## Crystals that contain aluminium compared by birefringence and formation energy

The table below lists the birefringence and formation energy of 8 crystals that contain aluminium, as calculated with r2SCAN in the unnamed code.

<table>
<tr><th>crystal</th><th>structure</th><th>birefringence, extraordinary less ordinary index</th><th>formation energy (eV/atom)</th></tr>
<tr><td>LaAlO3</td><td>R-3c</td><td>−0.012</td><td>−3.62</td></tr>
<tr><td>LuAlO3</td><td>R-3c</td><td>−0.041</td><td>−3.56</td></tr>
<tr><td>ScAlO3</td><td>R-3c</td><td>−0.092</td><td>−3.48</td></tr>
<tr><td>Al2O3</td><td>R-3c</td><td>−0.009</td><td>−3.31</td></tr>
<tr><td>MgAl2O4</td><td>R3m</td><td>−0.004</td><td>−3.21</td></tr>
<tr><td>Sc2AlGaN4</td><td>I-4</td><td>−0.023</td><td>−1.42</td></tr>
<tr><td>AlP</td><td>zinc blende</td><td>0.000</td><td>−0.75</td></tr>
<tr><td>Al4AsP3</td><td>R3m</td><td>0.001</td><td>−0.71</td></tr>
</table>

At the upper end of the birefringence values stands Al4AsP3, with 0.001. At the lower end stands ScAlO3, with -0.092. The birefringence and the formation energy tend to increase together: where the birefringence is higher, the formation energy is mostly higher too. The tendency does not hold for LaAlO3 and ScAlO3. With a birefringence of -0.012, LaAlO3 exceeds ScAlO3 (-0.092) in this respect, but its formation energy of −3.62 eV/atom is lower than that of ScAlO3, which is −3.48 eV/atom. Another case of this kind concerns Al2O3 and Sc2AlGaN4. The birefringence of Al2O3 is higher, at -0.009 as opposed to -0.023, while its formation energy is lower, with −3.31 eV/atom for Al2O3 and −1.42 eV/atom for Sc2AlGaN4.